**Calculated maximum zone-centre phonon frequency without LO shift, lattice parameter a, Poisson's ratio and elastic constant C44 for crystals of space group I-4m2**

All values in the table come from GFN1-xTB calculations in tblite, and they cover the maximum zone-centre phonon frequency without LO shift, lattice parameter a, Poisson's ratio and elastic constant C44 of 20 crystals of space group I-4m2. These results don't settle which of the crystals can be made. A few of them exist only on paper.

```
crystal     max. phonon at Γ, no LO shift (cm⁻¹)  a (Å)  Poisson's ratio  C44 (GPa)
B3PN2                                      988.9  2.805           0.1734        264
Si4GeC5                                    753.5  3.189           0.2264        167
Si4Ge2PbC3                                 560.5  3.583           0.2756         80
Al5AsP4                                    424.0  3.933           0.2773         47
Al3As2P                                    400.7  3.936           0.3004         41
AlGa4As4N                                  369.9  3.940           0.2978         36
Al2GaAsP2                                  399.7  3.958           0.2825         45
Al2GaAs3                                   352.0  4.001           0.3050         38
Be4CdTe5                                   635.3  4.008           0.2715         45
Al3Ga4As6P                                 392.4  4.024           0.2834         40
Si5Sn                                      454.3  4.033           0.3061         42
Al2InP3                                    376.8  4.049           0.3061         40
Al2InAsP2                                  389.1  4.058           0.3265         38
Ga5As4P                                    313.2  4.065           0.2811         37
Si4Ge5Sn                                   343.7  4.082           0.3036         39
Si4GeSn                                    454.8  4.087           0.3196         36
Si2Ge3Sn                                   340.1  4.118           0.3116         36
AlGa4SbAs4                                 325.7  4.120           0.3025         33
AlIn2AsP2                                  364.4  4.163           0.3444         26
Ge4Sn                                      238.3  4.181           0.3168         34
```

The highest Poisson's ratio belongs to AlIn2AsP2 (0.3444), while B3PN2 has the lowest (0.1734). There is a tendency for a higher Poisson's ratio to come with a larger lattice parameter a. Against this, Al2GaAs3 has a higher Poisson's ratio than Ga5As4P (0.3050 against 0.2811), while its lattice parameter a is smaller: 4.001 Å against 4.065 Å. Al2InAsP2 and AlGa4SbAs4 are another exception: Al2InAsP2 has the higher Poisson's ratio (0.3265 against 0.3025), yet its lattice parameter a is smaller than that of AlGa4SbAs4 (4.058 Å against 4.120 Å). Taking the 3 crystals that contain indium, the mean Poisson's ratio is 0.3257, against 0.2844 for the rest.